### Computed values of band gaps: crystals of space group Pm that contain selenium

This table contains calculated band gaps for 10 crystals of space group Pm that contain selenium. Method: HSE06@PBE. Program: GPAW. Lattice parameters and atomic positions come from an earlier relaxation with PBE. Mean atomic masses are taken from the formulas, not from the calculations.

```
crystal      mean atomic mass (u)  band gap (eV)
Al4Te2SeS                      59            2.1
Zn7HgSeS7                      60            2.3
Zn2Cd2SeS3                     66            1.8
Mg4Zn4Te7Se                    83            1.9
Ga2Tl2SeS3                     90            1.7
Cd3HgSe2S2                     95            1.1
Ge3PbTe2SeS                    99            0.8
MgHg3SeS3                     100            0.8
Zn3PbTe2Se2                   102            1.4
Cd3PbTe2Se2                   120            1.5
```

Averaged over the 4 crystals that contain zinc, the band gap is 1.8 eV. Over the others it is 1.3 eV. A higher mean atomic mass mostly goes with a smaller band gap in this set. An exception is Cd3PbTe2Se2: its mean atomic mass is higher than that of Ge3PbTe2SeS (120 u against 99 u), but its band gap is larger (1.5 eV against 0.8 eV).